The values in the table were not taken from experiment but calculated with LDA in SIESTA: they gave the effective hole mass and band gap of 10 crystals of four elements. All crystal structures had been relaxed beforehand with r2SCAN. The mean atomic mass in the table was not a result of the calculations but followed directly from the formula.

| crystal | structure | hole mass (mₑ) | band gap (eV) | mean atomic mass (u) |
|---|---|---|---|---|
| AlIn5As2P4 | P3m1 | 0.11 | 0.353 | 72.90 |
| ScAl3In4N8 | Pm | 0.63 | 1.190 | 43.58 |
| Al2GaInO6 | Cm | 4.60 | 2.078 | 33.45 |
| Ga4In4As3P5 | Amm2 | 0.08 | 0.446 | 69.86 |
| Hf2InPt2Sb | I-42d | 0.49 | 0.886 | 163.95 |
| Mg2Zn2SeS3 | P3m1 | 0.42 | 1.881 | 44.32 |
| Sc2AlBiO6 | R3 | 2.47 | 2.535 | 42.19 |
| Ba3HfSn2O9 | P-3m1 | 1.08 | 2.289 | 64.79 |
| AlIn2BN4 | Pm | 0.39 | 1.104 | 40.43 |
| YSc2Al2N5 | C2/m | 0.46 | 0.654 | 30.28 |

- Of all entries, Sc2AlBiO6 had the largest band gap (2.535 eV) and AlIn5As2P4 the smallest band gap (0.353 eV).
- Crystals with a larger effective hole mass mostly had a larger band gap as well, though the tendency was not strict.
- For Hf2InPt2Sb compared with Mg2Zn2SeS3, the tendency was reversed. The effective hole mass was 0.49 mₑ against 0.42 mₑ, while the band gap was 0.886 eV against 1.881 eV, so Hf2InPt2Sb had the larger effective hole mass and still the smaller band gap.
- Another departure appeared when YSc2Al2N5 was compared with AlIn2BN4. Although YSc2Al2N5 had a larger effective hole mass (0.46 mₑ versus 0.39 mₑ), the band gap we obtained for it, 0.654 eV, was smaller than that of AlIn2BN4, which was 1.104 eV.
- Averaged over the 3 crystals that contain oxygen, the band gap was 2.301 eV. The remaining crystals averaged 0.931 eV.